**Crystals of space group P2_12_12_1, calculated maximum atomic spin moment and volume per atom**

VASP calculations with PBE+U provided the maximum atomic spin moment and volume per atom of the 10 crystals of space group P2_12_12_1 in the table. Unlike the other columns, the mean atomic mass is obtained directly from the formula and not from the calculations.

```
crystal,max. spin moment of an atom (μB),volume per atom (Å³),mean atomic mass (u)
NaTlNi2O3,1.76,13.6,56.11
SrVTlO4,0.00,16.6,58.13
KSrVO4,0.00,16.2,34.52
BaNiGeO4,1.77,15.5,47.52
RbSrVO4,0.00,16.8,41.15
KGdAsP,6.91,29.0,75.56
CsSrVO4,0.00,19.0,47.92
NaNiGeO4,2.12,15.0,31.19
NaNiSiO4,2.15,14.2,24.82
CsGdGeS4,6.87,29.2,70.15
```

For these crystals, the maximum atomic spin moment and the mean atomic mass appear unrelated.